## Density and volume per atom of crystals that contain gallium

In this experiment 16 crystals that contain gallium were calculated with MACE-MPA-0 in MACE, and their density and volume per atom are set out below. Unlike the other quantities, the mean atomic mass requires no calculation beyond the formula.

| crystal | structure | mean atomic mass (u) | density (g/cm³) | volume per atom (Å³) |
|---|---|---|---|---|
| Al5GaP6 | P31m | 33 | 2.592 | 20.85 |
| Li2Ga2TeS3 | C2 | 47 | 3.433 | 22.80 |
| ScAlGaInS6 | R3 | 45 | 3.733 | 19.97 |
| Al3GaSb4 | I-42m | 80 | 4.430 | 29.88 |
| ScGaN2 | P-4m2 | 36 | 4.505 | 13.15 |
| Ga3CuP2Se2 | P-4m2 | 62 | 4.696 | 21.77 |
| AlGa2InPN3 | Cm | 44 | 5.103 | 14.41 |
| Li2GaBiO4 | P-3m1 | 45 | 5.225 | 14.16 |
| TiGa | CsCl type | 59 | 6.039 | 16.17 |
| GaCuSn2O6 | Pmm2 | 47 | 6.261 | 12.38 |
| GaIn2N3 | Imm2 | 57 | 6.501 | 14.53 |
| Zn3Ga | Immm | 66 | 6.759 | 16.33 |
| VGa3 | Pm-3n | 65 | 6.940 | 15.56 |
| BeGaCo2 | Heusler | 49 | 7.824 | 10.43 |
| CsGaRe2O6 | P4/mmm | 67 | 8.069 | 13.81 |
| NbGaCo2 | P4/mmm | 70 | 8.854 | 13.15 |

On the whole, the volume per atom is smaller where the density is higher. An exception is Zn3Ga: its density is higher than that of ScGaN2 (6.759 g/cm³ against 4.505 g/cm³), yet its volume per atom is larger (16.33 Å³ against 13.15 Å³). Zn3Ga takes up more room per atom than ScGaN2, yet it is denser. The reason is that its atoms are heavier on average, 66 u as opposed to 36 u. The 4 crystals that contain aluminium have a mean volume per atom of 21.28 Å³, the remainder one of 15.35 Å³. It should be borne in mind that these calculations say nothing about whether every crystal listed can be synthesised. Some are known only on paper.